This entry covers 6 crystals of space group R3 that contain selenium. Their lattice parameter c, mean nearest-neighbour distance and density come from LDA calculations run in CP2K.

| crystal | c (Å) | mean nearest-neighbour distance (Å) | density (g/cm³) |
|---|---|---|---|
| Zn2SiGeSe6 | 18.32 | 2.3873 | 5.6 |
| Cr2AlCuSe6 | 16.77 | 2.4609 | 6.0 |
| Mg2SiGeSe6 | 17.80 | 2.4938 | 4.8 |
| Mg5ZnSe6 | 20.23 | 2.5026 | 3.6 |
| AlGa2InSe6 | 17.57 | 2.5286 | 5.8 |
| Sc2AlGaSe6 | 18.31 | 2.5516 | 5.0 |

The lattice parameter c mostly falls as the density rises. Zn2SiGeSe6 does not fit this tendency. Its density is higher than that of Mg2SiGeSe6 (5.6 g/cm³ against 4.8 g/cm³), yet its lattice parameter c is larger (18.32 Å against 17.80 Å).